## Calculated gap between filled and empty levels, maximum shift of a host atom and outward shift of the neighbours for point defects in crystals that contain sulfur

We calculated the gap between filled and empty levels, maximum shift of a host atom and outward shift of the neighbours of 9 point defects in crystals that contain sulfur with r2SCAN, using VASP, and collected the results in the table below.

| crystal | crystal structure | defect | gap between filled and empty levels (eV) | max. shift of a host atom (Å) | mean outward shift of neighbours (Å) |
|---|---|---|---|---|---|
| PdSnS | Pca2_1 | Sn-on-Pd antisite, cell of 24 atoms | 0.000 | 0.20 | 0.133 |
| PdS | P4_2/m | Pd vacancy (site 1 of 3), cell of 31 atoms | 0.000 | 0.10 | 0.012 |
| Pb5Se2S3 | R-3m | Se vacancy, cell of 29 atoms | 0.415 | 0.12 | -0.108 |
| SnSeS | Imma | Se-on-S antisite, cell of 24 atoms | 0.703 | 0.03 | 0.020 |
| ZnHgS2 | P3m1 | Zn-on-Hg antisite, cell of 36 atoms | 0.931 | 0.23 | -0.184 |
| Cd2SeS | P3m1 | Se vacancy (site 1 of 2), cell of 31 atoms | 1.325 | 0.57 | -0.244 |
| CdS | P6_3mc | S vacancy (site 1 of 2), cell of 31 atoms | 1.518 | 0.69 | -0.324 |
| Mg2Cd2Te3S | Pmm2 | Te vacancy (site 2 of 2), cell of 31 atoms | 1.847 | 0.87 | -0.214 |
| Zn2SeS | R3m | Se-on-S antisite, cell of 28 atoms | 2.082 | 0.09 | 0.086 |

The extremes of the maximum shift of a host atom were 0.87 Å for the Te vacancy in Mg2Cd2Te3S and 0.03 Å for the Se-on-S antisite in SnSeS. Crystals with a larger outward shift of the neighbours mostly showed a smaller maximum shift of a host atom. The comparison of the Sn-on-Pd antisite in PdSnS with the Pd vacancy in PdS ran counter to this: an outward shift of the neighbours of 0.133 Å against 0.012 Å came with a maximum shift of a host atom of 0.20 Å against 0.10 Å, so the maximum shift of a host atom of the Sn-on-Pd antisite in PdSnS was larger. Grouping the crystals showed a mean maximum shift of a host atom of 0.71 Å for the 3 that contain cadmium, against 0.13 Å for all others.